**A computational survey of minimum direct gap, density and volume per atom in crystals of four elements**

Using the unnamed code at the HSE06 level, we have calculated the minimum direct gap, density and volume per atom of 18 crystals of four elements. The results are collected in the table below. Unlike the other columns, the mean atomic mass is determined by the formula and not by calculation.

```
crystal    structure  mean atomic mass (u)  minimum direct gap (eV)  density (g/cm³)  volume per atom (Å³)
Y2ScAlO6        C2/m                  34.6                     5.89              5.1                11.233
La2ScGaO6       C2/m                  48.8                     5.76              6.5                12.467
BaCaTi2O6       Pmm2                  36.9                     3.98              5.0                12.187
SrSc2HfO6     P4/mmm                  45.2                     3.15              6.0                12.472
LuScB2O6         R-3                  33.8                     6.59              5.3                10.671
In6SbAsP4       C222                  84.1                     0.77              5.1                27.565
ScAlIn2O6       C2/m                  39.8                     3.24              6.0                10.989
InGaZnO4         R3m                  44.8                     3.04              6.4                11.655
Na2BiSbO4         C2                  55.1                     2.21              5.8                15.832
Mg2ZnCdO4       P3m1                  36.3                     2.28              4.7                12.918
SrSc2TiO6     P4/mmm                  32.1                     1.18              4.3                12.390
SrSc2ZrO6     P4/mmm                  36.5                     2.74              4.8                12.502
Ba2HfTiO6     P4/mmm                  59.7                     3.45              7.3                13.603
Ga6SbAsP4       C222                  61.6                     1.52              4.6                22.093
ScGaB2O6         R-3                  23.2                     6.67              4.2                 9.279
KInP2S7           C2                  40.0                     3.20              2.5                26.522
Al6SbAsP4       C222                  40.2                     1.81              3.0                22.204
Lu2ScAlO6       C2/m                  51.8                     5.56              7.8                11.077
```

The largest volume per atom in the table belongs to In6SbAsP4 (27.565 Å³), and the smallest to ScGaB2O6 (9.279 Å³). On the whole, the data show an inverse tendency, with a smaller volume per atom mostly found alongside a larger minimum direct gap. One exception is KInP2S7 relative to SrSc2TiO6. The minimum direct gap is 3.20 eV for KInP2S7 and 1.18 eV for SrSc2TiO6, but the volume per atom of KInP2S7, 26.522 Å³, is larger than the 12.390 Å³ of SrSc2TiO6. The series SrSc2TiO6 12.390 Å³, SrSc2ZrO6 12.502 Å³, SrSc2HfO6 12.472 Å³ differs only in one element, taken from successive rows of the same group, yet shows no monotonic trend in the volume per atom.